Listed here are 9 crystals of space group P-42m that contain arsenic, each with its lattice parameter a, density and formation energy as calculated in VASP 6.6.1 at the PBE level.

| crystal | a (Å) | density (g/cm³) | formation energy (eV/atom) |
|---|---|---|---|
| Li7MnAs4 | 6.135 | 2.9 | -0.50 |
| Al4SbAsP2 | 5.738 | 3.2 | -0.42 |
| Al5Ga2AsN8 | 4.515 | 4.1 | -0.79 |
| Ga4SbAsP2 | 5.738 | 4.7 | -0.28 |
| AlGa2AsN4 | 4.653 | 4.9 | -0.20 |
| In4SbAsP2 | 6.181 | 5.0 | -0.17 |
| AlIn7As8 | 6.128 | 5.2 | -0.27 |
| MgCd5As4 | 6.417 | 5.6 | -0.02 |
| Zn3Cd3As4 | 6.221 | 5.8 | 0.05 |

There is a general tendency for the lattice parameter a to be larger in crystals whose formation energy is higher, with some exceptions. AlGa2AsN4 and Li7MnAs4 break the pattern: AlGa2AsN4 has the higher formation energy of the two (-0.20 eV/atom versus -0.50 eV/atom), and still its lattice parameter a (4.653 Å) is smaller than that of Li7MnAs4 (6.135 Å). The largest lattice parameter a in the table belongs to MgCd5As4 (6.417 Å), and the smallest to Al5Ga2AsN8 (4.515 Å). Splitting the table helps here: the 3 crystals that contain gallium reach a mean lattice parameter a of 4.969 Å, and the remaining ones 6.137 Å.